Table of band gap and surface energy for films that contain magnesium

The table below lists band gap and surface energy for 10 films that contain magnesium, all calculated with LDA in SIESTA 5.4.2.

\begin{tabular}{lrrrr}
\hline
crystal & crystal structure & film & band gap (eV) & surface energy (J/m²) \\
\hline
MgTiB4(11-20) & P6/mmm & 9.0 Å & 0.00 & 3.896 \\
MgO(110) & rock salt & 8.9 Å & 2.12 & 2.713 \\
MgAu(110) & CsCl type & 6.9 Å & 0.00 & 1.283 \\
MgZnO2(110) & P4/mmm & 4.2 Å & 1.59 & 1.231 \\
MgCdAg2(110) & Heusler & 4.7 Å & 0.00 & 1.173 \\
Mg4CdO5(010) & Immm & 8.6 Å & 2.31 & 1.052 \\
CaMgS2(10-10) & R-3m & 4.5 Å & 2.33 & 1.009 \\
MgSnCS(11-20) & R3m & 3.8 Å & 0.90 & 0.671 \\
MgCdTeS(11-20) & R3m & 4.3 Å & 2.69 & 0.413 \\
MgCdTe2(11-20) & P3m1 & 4.6 Å & 2.78 & 0.363 \\
\hline
\end{tabular}

In most cases, a crystal whose band gap is larger has a lower surface energy. Against the trend, MgO(110) combines a larger band gap than MgCdAg2(110) (2.12 eV versus 0.00 eV) with a higher surface energy (2.713 J/m² versus 1.173 J/m²).

Likewise, Mg4CdO5(010) has a larger band gap than MgSnCS(11-20) (2.31 eV compared with 0.90 eV), while its surface energy is higher, at 1.052 J/m² against 0.671 J/m². Among the 4 crystals that contain cadmium, the surface energy averages 0.750 J/m². The remaining crystals average 1.800 J/m². The surface energy ranges from 0.363 J/m² for MgCdTe2(11-20) to 3.896 J/m² for MgTiB4(11-20).